# Volume per atom and density across crystals of four elements, computed values

The values in the table are computed ones: the volume per atom and density of 9 crystals of four elements, from SCAN runs in VASP. The mean atomic mass is not a calculated property here. It is taken straight from the composition given by the formula.

| crystal | mean atomic mass (u) | volume per atom (Å³) | density (g/cm³) |
|---|---|---|---|
| AlAgPt2Mo12 (P2/m) | 105 | 15.3 | 11.35 |
| HfTiNbN3 (P3m1) | 60 | 10.6 | 9.41 |
| CdHgSeS (R3m) | 106 | 27.1 | 6.48 |
| La2ScAlO6 (R-3) | 45 | 12.0 | 6.16 |
| Ba3ZrTi2O9 (P4mm) | 50 | 13.5 | 6.10 |
| Ba2CaMoO6 (Fm-3m) | 51 | 14.8 | 5.67 |
| Ca2HfTiO6 (P4/mmm) | 40 | 12.5 | 5.36 |
| GaIn2SbP2 (Imm2) | 81 | 26.4 | 5.07 |
| SrMg2InGe (I4mm) | 65 | 25.2 | 4.27 |

The volume per atom and the mean atomic mass broadly move together here. Where the volume per atom is larger, the mean atomic mass is mostly higher too. Compare Ba3ZrTi2O9 with HfTiNbN3. Although Ba3ZrTi2O9 has a larger volume per atom (13.5 Å³ versus 10.6 Å³), its mean atomic mass is lower (50 u versus 60 u). The 3 crystals that contain titanium have a mean volume per atom of 12.2 Å³, the others one of 20.1 Å³.